Table of change in volume per atom and distance to the site's neighbours for point defects in crystals that contain aluminium

The change in volume per atom and distance to the site's neighbours in the following table are calculated values. They were obtained with EAM in LAMMPS for 15 point defects in crystals that contain aluminium.

| crystal | crystal structure | defect | change in volume (%) | mean distance to neighbours (Å) |
|---|---|---|---|---|
| Al6Ag | C2/m | 16.7% Pb | 18.683 | 3.2470 |
| Al4NiPt | I422 | 25% Ag | 3.298 | 2.7501 |
| Al3Ag | C2/m | Pb-doped, cell of 36 atoms | 2.893 | 2.9986 |
| Al4CuPt3 | R3 | Au-doped, cell of 32 atoms | 1.609 | 2.6908 |
| Al2Pt | antifluorite | Ag-doped, cell of 24 atoms | 1.462 | 2.6092 |
| Al5Cu | P-3m1 | Au-doped, cell of 24 atoms | 1.183 | 2.7972 |
| Al5Co2 | P6_3/mmc | Ni-doped, cell of 28 atoms | 1.116 | 2.7625 |
| AlNi | R-3m | 6.25% Co | 0.727 | 2.6067 |
| TaAlCo2 | Heusler | Ni-doped, cell of 32 atoms | 0.021 | 2.6071 |
| Al | fcc | 1.85% Ta | −0.053 | 2.8652 |
| Al2Cu | antifluorite | 12.5% Co | −0.149 | 2.5320 |
| Al4Ag3 | I4/mmm | Au-doped, cell of 35 atoms | −0.170 | 2.8725 |
| AlPtMo6 | Pm-3 | Cu-doped, cell of 32 atoms | −0.388 | 2.8112 |
| Mg2Al5 | I4/mmm | Ag-doped, cell of 35 atoms | −0.951 | 2.9712 |
| Al2Ni3Pt3 | Pmmm | 25% Fe, +2.4% biaxial strain in the (001) plane | −2.760 | 2.5883 |

With 18.683 %, the change in volume per atom of Al6Ag with 16.7% Pb is the largest in this table. The change in volume per atom of Al2Ni3Pt3 with 25% Fe, −2.760 %, is the smallest. No clear connection between the change in volume per atom and the distance to the site's neighbours can be seen in this table. Averaged over the 3 crystals that contain silver, the change in volume per atom comes to 7.135 %. The other crystals average 0.426 %.